## Table of density of states near the Fermi level and mean nearest-neighbour distance for films with (111) faces

Below are 9 films with (111) faces with their density of states near the Fermi level and mean nearest-neighbour distance. All values were calculated with RPBE using Quantum ESPRESSO 7.5.

| crystal | crystal structure | film | DOS within 0.2 eV of the Fermi level (states/eV per atom) | mean nearest-neighbour distance (Å) |
|---|---|---|---|---|
| Zr(111) | – | 10 Å, Zr at the surface | 1.76 | 3.131 |
| ZrHf(111) | – | 10 Å, Hf at the surface | 1.68 | 3.085 |
| Cu2Au(111) | – | 7 Å, Cu at the surface | 0.36 | 2.744 |
| Ag(111) | fcc | 4.8 Å | 0.30 | 2.961 |
| ZrTa(111) | – | 10 Å, Ta at the surface | 1.84 | 2.990 |
| Ag2Au(111) | – | 7 Å, Ag at the surface | 0.30 | 2.886 |
| Ni2Au(111) | – | 7 Å, Ni at the surface | 2.25 | 2.694 |
| Au(111) | – | 7 Å, Au at the surface | 0.33 | 2.886 |
| ZrTi(111) | – | 10 Å, Ti at the surface | 1.50 | 2.945 |

There is no clear connection between the density of states near the Fermi level and the mean nearest-neighbour distance for these crystals.